### Crystals of two elements: volume per atom, density and density of states near the Fermi level

The table below lists the volume per atom, density and density of states near the Fermi level of 12 crystals of two elements, calculated with PBEsol in VASP.

\begin{tabular}{lrrr}
\hline
crystal & volume per atom (Å³) & density (g/cm³) & DOS within 0.2 eV of the Fermi level (states/eV per atom) \\
\hline
FeCo4 (I4/mmm) & 10.55 & 9.18 & 0.966 \\
KC8 (P6/mmm) & 12.41 & 2.01 & 0.224 \\
Ag2F3 (R-3c) & 14.95 & 6.06 & 1.075 \\
CrAs (NiAs type) & 15.32 & 6.88 & 0.607 \\
TaW (P4/nmm) & 16.58 & 18.27 & 0.603 \\
MoSn (P2\_13) & 18.16 & 9.81 & 0.948 \\
HfNb (C2/m) & 19.28 & 11.69 & 1.305 \\
Au2Bi (P6\_3/mmc) & 21.21 & 15.73 & 0.357 \\
PtTe (NiAs type) & 21.38 & 12.53 & 0.547 \\
Hg2O (Pn-3m) & 22.74 & 10.16 & 0.213 \\
Ge9Sn (Imm2) & 23.89 & 5.37 & 0.032 \\
Ge7Pb3 (R3m) & 27.99 & 6.70 & 0.154 \\
\hline
\end{tabular}

No crystal here exceeds TaW in density, and none falls below KC8, whose value of 2.01 g/cm³ compares with 18.27 g/cm³ for TaW. The density of states near the Fermi level and the density show no clear relation in this table. A near match in density of states near the Fermi level (0.607 states/eV per atom for CrAs, 0.603 states/eV per atom for TaW) does not carry over to the density, which is 6.88 g/cm³ for CrAs and 18.27 g/cm³ for TaW.